**A data brief on crystals of three elements: maximum zone-centre phonon frequency without LO shift, density, volume per atom and minimum direct gap**

For 16 crystals of three elements, the maximum zone-centre phonon frequency without LO shift, density, volume per atom and minimum direct gap were calculated with SG4, using VASP, and are listed in the table.

```
crystal          structure  max. phonon at Γ, no LO shift (cm⁻¹)  density (g/cm³)  volume per atom (Å³)  minimum direct gap (eV)
Ba2Cu2O3              C2/m                                   758              5.2                 20.53                      2.0
ZrSiO4            I4_1/amd                                  1000              4.7                 10.90                      5.0
AlAgO2                R-3m                                   692              6.3                 10.93                      2.8
Ca2MgO3              P-3m1                                   554              3.5                 12.18                      4.3
TiZnO3                 R-3                                   686              5.2                 10.27                      3.1
AlCuTe2             Pmn2_1                                   347              5.3                 26.86                      0.3
LaLuO3                Pnma                                   624              8.3                 14.43                      4.2
LaAlO3                R-3c                                   756              6.6                 10.75                      3.9
AlAgTe2              P-4m2                                   340              5.4                 29.79                      0.6
BaSrTe2               R-3m                                   134              5.1                 38.83                      2.0
SrSiO3    cubic perovskite                                   622              5.6                  9.76                      3.6
Ga3InP4              P-43m                                   357              4.4                 21.20                      1.2
ScCuSe2              I-42d                                   282              4.7                 23.54                      1.3
BaZrO3    cubic perovskite                                   505              6.3                 14.62                      3.4
HfCdN2            I4_1/amd                                   528             10.6                 12.47                      1.7
Ga3InAs4             P-43m                                   252              5.4                 23.88                      0.2
```

As a rule, the volume per atom is smaller where the minimum direct gap is larger, though the trend is not strict. Compare Ca2MgO3 with TiZnO3: the minimum direct gap is 4.3 eV for Ca2MgO3 and 3.1 eV for TiZnO3, so Ca2MgO3 has the larger minimum direct gap. Its volume per atom, however, is larger, 12.18 Å³ against 10.27 Å³. The mean minimum direct gap is 3.6 eV among the 9 crystals that contain oxygen and 1.0 eV among those that do not.